# Crystals that contain caesium: band gap and formation energy

The data cover 9 crystals that contain caesium. Their band gap and formation energy were computed in GPAW at the PBE level. The mean atomic mass is not a result of the calculations. It follows from the formula.

| crystal | mean atomic mass (u) | band gap (eV) | formation energy (eV/atom) |
|---|---|---|---|
| Cs2TlBiCl6 (Fm-3m) | 89.2 | 2.16 | -1.493 |
| Cs2Zn3TeN2 (P6/mmm) | 77.2 | 0.44 | -0.133 |
| Cs2SrZnBr6 (I4/m) | 89.8 | 2.80 | -1.701 |
| Cs2InAuI6 (P4/mmm) | 133.9 | 0.00 | -0.946 |
| Cs2InSbBrCl5 (I4mm) | 76.0 | 0.90 | -1.388 |
| CsLiPb2Cl6 (P4/mmm) | 76.7 | 2.20 | -1.338 |
| Cs4Sb3As2P (Cm) | 107.8 | 0.44 | -0.418 |
| CsNaCl2 (Cmcm) | 56.7 | 4.68 | -1.910 |
| Cs2ScInI6 (Fm-3m) | 118.7 | 1.97 | -1.366 |

The band gap and the formation energy tend to move in opposite directions. Where the band gap is larger, the formation energy is mostly lower. CsLiPb2Cl6 and Cs2InSbBrCl5 go against this tendency. CsLiPb2Cl6 has the larger band gap of the two (2.20 eV against 0.90 eV). Yet its formation energy is higher (-1.338 eV/atom against -1.388 eV/atom). CsNaCl2 has the largest band gap, with 4.68 eV. Cs2InAuI6 has the smallest, with 0.00 eV. The mean band gap is 2.48 eV for the 4 crystals that contain chlorine. It is 1.13 eV for the remaining crystals.